**Computed density, minimum direct gap, minimum optical phonon frequency and effective hole mass for crystals that contain gallium**

This table covers 8 crystals that contain gallium. For each crystal it gives the density, minimum direct gap, minimum optical phonon frequency and effective hole mass. The values come from calculations with PBE+D3(BJ) in VASP.

| crystal | density (g/cm³) | minimum direct gap (eV) | min. optical phonon at Γ (cm⁻¹) | hole mass (mₑ) |
|---|---|---|---|---|
| AlGaB2N4 (P-6m2) | 3.2 | 2.2 | -234.9 | 0.549 |
| LiGaBr4 (Cmmm) | 4.4 | 1.1 | -63.0 | 1.087 |
| Ga4Te3S (P3m1) | 5.2 | 0.5 | 23.5 | 0.300 |
| GaSbI3Cl3 (P3) | 4.3 | 1.8 | 46.0 | 0.969 |
| GaB3PN3 (Pmm2) | 3.1 | 1.5 | -74.8 | 0.614 |
| Ca3Ga2Cl2O5 (I4/mmm) | 4.0 | 3.4 | -64.9 | 1.431 |
| GaInS2 (P6_3mc) | 4.3 | 1.0 | 21.2 | 0.309 |
| GaAgBr4 (C2/m) | 5.1 | 1.2 | 41.5 | 1.077 |

The minimum optical phonon frequency and the density tend to rise together. There may be exceptions. Not every pair follows the trend. For GaSbI3Cl3, the minimum optical phonon frequency is 46.0 cm⁻¹ and the density is 4.3 g/cm³. For Ga4Te3S, they are 23.5 cm⁻¹ and 5.2 g/cm³. So GaSbI3Cl3 has the higher minimum optical phonon frequency but the lower density. The highest minimum optical phonon frequency in the table belongs to GaSbI3Cl3, at 46.0 cm⁻¹. The lowest belongs to AlGaB2N4, at -234.9 cm⁻¹. Check the phonon table for negative frequencies. Each one stands for an imaginary frequency. Their presence means that this form of the structure is not stable. Whether all of these crystals can be made is not answered by such calculations. Some of them have only been studied on paper.